Crystals of space group P2/m that contain oxygen: density and volume per atom

The density and volume per atom given here for 13 crystals of space group P2/m that contain oxygen are computed values. They come from MACE-MPA-0 calculations carried out with MACE. The column for mean atomic mass needs no calculation. The formula of each crystal determines it.

| crystal | mean atomic mass (u) | density (g/cm³) | volume per atom (Å³) |
|---|---|---|---|
| Pb4TeSeO2 | 133.42 | 9.01 | 24.6 |
| HfCd4SiO8 | 56.01 | 7.46 | 12.5 |
| Zr3GeO8 | 39.52 | 5.28 | 12.4 |
| Nb3WO8 | 49.21 | 6.61 | 12.4 |
| Hf4BNO2 | 96.35 | 12.99 | 12.3 |
| AlInCu2O4 | 41.61 | 5.63 | 12.3 |
| Ta3RhO8 | 64.48 | 8.87 | 12.1 |
| Zr2HfNbO8 | 48.49 | 7.28 | 11.1 |
| Ti3GeO8 | 28.69 | 4.56 | 10.4 |
| Mg5CdO6 | 27.49 | 4.41 | 10.4 |
| HfSiGe2O8 | 39.99 | 6.66 | 10.0 |
| Mg5ZnO6 | 23.57 | 4.03 | 9.7 |
| NaLiNi2O4 | 26.41 | 4.74 | 9.3 |

The volume per atom of Pb4TeSeO2 is the largest in this set, at 24.6 Å³. At the other end, NaLiNi2O4 has a volume per atom of 9.3 Å³. There is a tendency for volume per atom and mean atomic mass to move in the same direction. Crystals with a larger volume per atom mostly show a higher mean atomic mass. Compare Zr3GeO8 with Ta3RhO8. The volume per atom is 12.4 Å³ for Zr3GeO8 and 12.1 Å³ for Ta3RhO8. The mean atomic mass, however, is 39.52 u for Zr3GeO8 and 64.48 u for Ta3RhO8, so that of Zr3GeO8 is lower. Another exception is found for HfCd4SiO8 and Hf4BNO2. The volume per atom of HfCd4SiO8 is larger, at 12.5 Å³ compared with 12.3 Å³ for Hf4BNO2. Yet the mean atomic mass of HfCd4SiO8 is lower, at 56.01 u compared with 96.35 u. Zr3GeO8 and Hf4BNO2 are almost equal in volume per atom. They are far apart in mean atomic mass: 39.52 u against 96.35 u. Their values of volume per atom are 12.4 Å³ and 12.3 Å³.